Crystals of space group R3m: bulk modulus, minimum optical phonon frequency and shear modulus

The table below lists the bulk modulus, minimum optical phonon frequency and shear modulus of 17 crystals of space group R3m, all calculated with PET-OMat-S+D3(BJ) in UPET 0.3.1.

```
crystal,bulk modulus (GPa),min. optical phonon at Γ (cm⁻¹),shear modulus (GPa)
B4AsP3,151.3,134.10,143.88
Sc4Al2GaN7,219.3,85.78,133.41
In4Se3S,25.2,14.74,12.61
SnSb2Te2Se2,36.9,32.45,15.64
Al4TeSe2S,28.0,22.31,17.85
GaInSe3,37.7,30.94,17.70
In4As3P,55.5,34.39,26.58
BiSbSe3,38.9,47.78,19.21
In8TeSe6S,26.6,38.81,14.69
AlIn4Sb3As2,47.9,22.73,20.96
As2Te2Se,40.8,33.69,17.39
Zn5Te3S2,54.8,28.98,24.15
Ga2TeS,28.5,53.79,16.03
Mg2PCl,35.6,64.24,12.79
Sb2Te2S,16.8,46.70,13.57
YSc4Al2N7,204.8,88.64,138.06
InSb3Te3Se3,39.9,21.84,15.20
```

Shear modulus and bulk modulus broadly move in the same direction in this set: a higher shear modulus tends to come with a higher bulk modulus. Compare Al4TeSe2S with InSb3Te3Se3. Although Al4TeSe2S has the higher shear modulus, 17.85 GPa against 15.20 GPa, its bulk modulus of 28.0 GPa is lower than that of InSb3Te3Se3, 39.9 GPa. The 4 crystals that contain aluminium have a mean bulk modulus of 125.0 GPa, and the rest have a mean of 45.3 GPa.